For 9 crystals of space group R3m that contain oxygen, the table reports the phonon-limited electron mobility at 300 K, mean nearest-neighbour distance and band gap. These are calculated values: VASP 6.6.1 was used with r2SCAN throughout. For the mobility, the bands were fitted to HSE06 in VASP, and the electron–phonon couplings come from a GGA in Quantum ESPRESSO.

| crystal | electron mobility at 300 K (cm²/(V s)) | mean nearest-neighbour distance (Å) | band gap (eV) |
|---|---|---|---|
| InAsO3 | 59.3 | 1.8633 | 3.373 |
| Ga2O3 | 213.3 | 1.9454 | 2.623 |
| ZnO | 366.3 | 1.9758 | 1.184 |
| HfGeO3 | 51.4 | 1.9829 | 4.034 |
| MgGaInO4 | 250.8 | 1.9857 | 2.726 |
| MgCdO2 | 200.7 | 2.0216 | 1.184 |
| HfSnO3 | 98.5 | 2.0572 | 3.140 |
| HfPbO3 | 72.6 | 2.1106 | 3.489 |
| In2O3 | 255.9 | 2.1275 | 1.092 |

Looking at the band gap and the phonon-limited electron mobility at 300 K side by side, one tends to fall as the other rises. Compare MgGaInO4 with MgCdO2. Although MgGaInO4 has the larger band gap (2.726 eV, against 1.184 eV for MgCdO2), its phonon-limited electron mobility at 300 K of 250.8 cm²/(V s) is higher than the 200.7 cm²/(V s) of MgCdO2.

ZnO has the highest phonon-limited electron mobility at 300 K in this set, 366.3 cm²/(V s), while HfGeO3 has the lowest, 51.4 cm²/(V s). The series HfGeO3 51.4 cm²/(V s), HfSnO3 98.5 cm²/(V s), HfPbO3 72.6 cm²/(V s) replaces one element by the next heavier member of its group each time. The phonon-limited electron mobility at 300 K does not change in one direction throughout.